Crystals that contain nickel and their calculated mean nearest-neighbour distance and density

We list 12 crystals that contain nickel in the table below. Each row shows the mean nearest-neighbour distance and density of one crystal. These values were computed with SCAN in VASP.

```
crystal            structure  mean nearest-neighbour distance (Å)  density (g/cm³)
MgNiH3      cubic perovskite                               1.7851              4.0
CoNiRuSi6               I4mm                               2.3176              5.4
CoNiPtSi6               I4mm                               2.3265              6.5
CoNiIrSi6               I4mm                               2.3274              6.6
Ni3Pb2S2                R-3m                               2.3407              8.8
Ti2NiPtSi2            Pmn2_1                               2.4207              8.2
Ni3Mo                   Pmmn                               2.4733              9.9
HfNiSi          half-Heusler                               2.4758              9.4
TiAlCoNi                P4mm                               2.4887              6.5
LiNi2Sn              Heusler                               2.5596              7.8
NiPt2Ru               P4/mmm                               2.6499             17.2
ThNiSn          half-Heusler                               2.8274              9.8
```

Crystals with a higher density mostly have a larger mean nearest-neighbour distance as well. Ni3Pb2S2 and TiAlCoNi go against this tendency. The density of Ni3Pb2S2 is higher, at 8.8 g/cm³ against 6.5 g/cm³. Yet its mean nearest-neighbour distance is smaller, at 2.3407 Å against 2.4887 Å. The largest mean nearest-neighbour distance belongs to ThNiSn. The smallest mean nearest-neighbour distance belongs to MgNiH3.